**Crystals with the cubic perovskite structure that contain oxygen: band gaps**

For 12 crystals with the cubic perovskite structure that contain oxygen, the band gaps given below were calculated with LDA using SIESTA. Before these calculations, the structures were relaxed with r2SCAN. Mean atomic mass is fixed by the formula and needs no calculation.

| crystal | mean atomic mass (u) | band gap (eV) |
|---|---|---|
| MgZrO3 | 32.7 | 0.67 |
| CaZrO3 | 35.9 | 3.14 |
| SrZrO3 | 45.4 | 3.15 |
| BaTiO3 | 46.6 | 1.68 |
| BaFeO3 | 48.2 | 0.00 |
| ZrCdO3 | 50.3 | 0.00 |
| KTaO3 | 53.6 | 1.95 |
| BaZrO3 | 55.3 | 3.00 |
| BaSnO3 | 60.8 | 0.38 |
| SrHfO3 | 62.8 | 3.57 |
| PbZrO3 | 69.3 | 2.24 |
| HfPbO3 | 86.7 | 2.36 |

Across the table, band gap does not follow mean atomic mass in any evident way. Down the group the band gap neither rises nor falls steadily: MgZrO3 0.67 eV, CaZrO3 3.14 eV, SrZrO3 3.15 eV, BaZrO3 3.00 eV.